**Surface energy and mean nearest-neighbour distance: calculated values for films with (100) faces**

The table lists the surface energy and mean nearest-neighbour distance of 16 films with (100) faces, calculated with SevenNet-l3i5 in SevenNet.

\begin{tabular}{lrrrr}
\hline
crystal & crystal structure & film & surface energy (J/m²) & mean nearest-neighbour distance (Å) \\
\hline
HfO2(100) & P4\_2/nmc & 10.7 Å & 1.0 & 2.04 \\
MgSiN2(100) & Pna2\_1 & 5.3 Å & 1.8 & 1.76 \\
Sc2Ni2Sn(100) & P4/mbm & 10.7 Å & 1.2 & 2.58 \\
VS2(100) & rutile & 17.0 Å & 0.0 & 2.28 \\
HfTiO4(100) & C2/m & 12.1 Å & 0.8 & 1.91 \\
TiPtSi2(100) & Pmn2\_1 & 5.3 Å & 1.5 & 2.48 \\
TeO3(100) & Pnma & 7.9 Å & 1.0 & 1.90 \\
MoO2(100) & P4\_2/mnm & 11.7 Å & 1.4 & 2.00 \\
SrCu2Ge2(100) & I4/mmm & 8.4 Å & 0.8 & 2.59 \\
GaIn2As2N(100) & Imm2 & 7.8 Å & 0.3 & 2.18 \\
TiCoSi(100) & Pnma & 12.2 Å & 2.2 & 2.35 \\
ZrHfN(100) & Pmn2\_1 & 4.9 Å & 1.5 & 2.15 \\
MoP2(100) & C2/m & 14.9 Å & 1.4 & 2.42 \\
LaNiBN(100) & P4/nmm & 5.6 Å & 1.3 & 1.87 \\
Ca2ZnN2(100) & I4/mmm & 3.6 Å & 0.6 & 2.00 \\
BeO(100) & P4\_2/mnm & 11.5 Å & 0.8 & 1.59 \\
\hline
\end{tabular}

The table shows no clear relation between mean nearest-neighbour distance and surface energy. The mean nearest-neighbour distance hardly differs between GaIn2As2N(100) and ZrHfN(100), 2.18 Å against 2.15 Å, whereas the surface energy differs clearly, 0.3 J/m² against 1.5 J/m². No crystal in the table exceeds the mean nearest-neighbour distance of SrCu2Ge2(100), which is 2.59 Å, and none falls below that of BeO(100), which is 1.59 Å.